Crystals that contain nickel: density, mean nearest-neighbour distance and formation energy

The table below gives density, mean nearest-neighbour distance and formation energy for 8 crystals that contain nickel, calculated with PET-OMat-S using UPET. The mean atomic mass in the table is not a result of the calculations. It follows directly from the formula.

\begin{tabular}{lrrrrr}
\hline
crystal & structure & density (g/cm³) & mean atomic mass (u) & mean nearest-neighbour distance (Å) & formation energy (eV/atom) \\
\hline
Mn2FeNi3 & Pmmm & 7.96 & 57.0 & 2.51 & -0.03 \\
MnFe3Ni4 & I4/mmm & 8.41 & 57.2 & 2.51 & -0.04 \\
NiCu3 & C2/m & 9.02 & 62.3 & 2.52 & 0.01 \\
Ti4Ni4PtSi2Ge & Pm & 7.49 & 62.5 & 2.42 & -0.70 \\
NiCu11 & P-6m2 & 8.96 & 63.1 & 2.53 & 0.01 \\
HfNi6Si3Ge3 & P-6m2 & 8.23 & 64.1 & 2.43 & -0.40 \\
Co2Ni5Pt & I4/mmm & 10.92 & 75.8 & 2.53 & -0.01 \\
Ni3Pb2S2 & R-3m & 8.52 & 93.5 & 2.36 & -0.33 \\
\hline
\end{tabular}

As a rule, the formation energy is higher where the mean nearest-neighbour distance is larger. This is a tendency, not a strict law. Co2Ni5Pt and NiCu3 go against this tendency. Co2Ni5Pt has the larger mean nearest-neighbour distance of the two (2.53 Å against 2.52 Å), yet its formation energy (-0.01 eV/atom) is lower than that of NiCu3 (0.01 eV/atom).